## Calculated gap between filled and empty levels and maximum atomic spin moment for point defects in crystals that contain lithium

Recorded below are the gap between filled and empty levels and maximum atomic spin moment of 9 point defects in crystals that contain lithium. Every value was calculated with LDA using Quantum ESPRESSO. Structural relaxation preceded these calculations and was done with PBEsol.

| crystal | crystal structure | defect | gap between filled and empty levels (eV) | max. spin moment of an atom (μB) |
|---|---|---|---|---|
| LiNbO3 | R-3 | Nb vacancy, cell of 39 atoms | 0.0 | 0.8 |
| Li2SiO3 | Cmc2_1 | Si vacancy, cell of 35 atoms | 0.4 | 0.5 |
| Li3CrO4 | Pmn2_1 | 6.25% F | 0.0 | 1.3 |
| Li3BS3 | Pnma | Ge-doped, cell of 28 atoms | 0.2 | 0.2 |
| Li2AlFeO4 | Pmn2_1 | S-doped, cell of 32 atoms | 0.7 | 3.6 |
| Li4PH | I4_1/a | C-doped, cell of 24 atoms | 0.0 | 0.4 |
| Li2AlGaO4 | C2/m | Al vacancy, cell of 31 atoms | 0.0 | 0.3 |
| Na2LiN3O6 | Imm2 | Na vacancy, cell of 23 atoms | 0.2 | 0.1 |
| LiNO3 | R-3c | N vacancy, cell of 39 atoms | 0.9 | 0.3 |

The maximum atomic spin moment and the gap between filled and empty levels show no evident connection here.